The following table summarises density of states near the Fermi level and change in volume per atom for 14 point defects in crystals that contain tellurium. The values were computed in the unnamed code at the r2SCAN+D3(BJ)-ATM level.

```
crystal     crystal structure                                                              defect  DOS within 0.4 eV of the Fermi level (states/eV per atom)  change in volume (%)
AlCd2AgTe4               Pmm2                                          Br-doped, cell of 32 atoms                                                       0.09                 0.956
ThBaTe4                  C2/m                                           I-doped, cell of 36 atoms                                                       0.11                 0.358
ZrHfTe2Se2               P3m1                                                              25% Bi                                                       0.23                -0.497
Hf2TeSe2S                P3m1                                                               25% I                                                       0.24                 1.877
Pt5Te2Se8               P-3m1                                          Br-doped, cell of 45 atoms                                                       0.26                 0.961
Hf3Te2S4                 P3m1                                          Nb-doped, cell of 36 atoms                                                       0.27                -1.142
HfTe2               CdI2 type  Bi-doped, −2% biaxial strain in the (0001) plane, cell of 27 atoms                                                       0.28                 0.002
ZrTe                  WC type                                           I-doped, cell of 36 atoms                                                       0.33                 0.158
Pt3Te4                   R-3m                                           I-doped, cell of 28 atoms                                                       0.33                 0.830
Re3SnTe4S4                R3m                                          Bi-doped, cell of 48 atoms                                                       0.40                 0.591
PtTeS                   P-3m1                                          Bi-doped, cell of 24 atoms                                                       0.40                 0.727
TiTe2               CdI2 type                                          Bi-doped, cell of 27 atoms                                                       0.42                 4.189
Hf5Te4                   I4/m                                           I-doped, cell of 27 atoms                                                       0.52                -0.068
Y4TeSe2                  R-3m                                                               25% P                                                       0.58                -0.389
```

No clear relation between the density of states near the Fermi level and the change in volume per atom is found in this table. At the ends of the range of the density of states near the Fermi level stand Y4TeSe2 with 25% P (0.58 states/eV per atom) and Br-doped AlCd2AgTe4 (0.09 states/eV per atom).